Crystals of space group Amm2 compared by formation energy and density of states near the Fermi level

The table below lists the formation energy and density of states near the Fermi level of 13 crystals of space group Amm2, all calculated with PBEsol in GPAW 26.7.0.

| crystal | formation energy (eV/atom) | DOS within 0.2 eV of the Fermi level (states/eV per atom) |
|---|---|---|
| Zr2HfTiN2 | -1.3736 | 0.50 |
| Hf3MoN2 | -1.1193 | 0.47 |
| TaNb2WP4 | -0.9487 | 0.32 |
| Al3NiPtRh | -0.8638 | 0.44 |
| ScTaPt2 | -0.8569 | 0.65 |
| Al3NiCuRh | -0.6545 | 0.34 |
| La2CuPdSi4 | -0.6117 | 0.45 |
| Ca2GaPb | -0.5307 | 0.33 |
| Pd5RuGe3 | -0.4481 | 0.52 |
| TiMoSi4 | -0.4195 | 0.63 |
| V3Mn3Sn2 | -0.0020 | 0.87 |
| RbB3C5 | 0.1620 | 0.18 |
| In2W2BC | 0.3245 | 0.47 |

In this table, density of states near the Fermi level and formation energy show no clear relation to each other. In2W2BC tops the list for formation energy with 0.3245 eV/atom, while Zr2HfTiN2 comes last with -1.3736 eV/atom.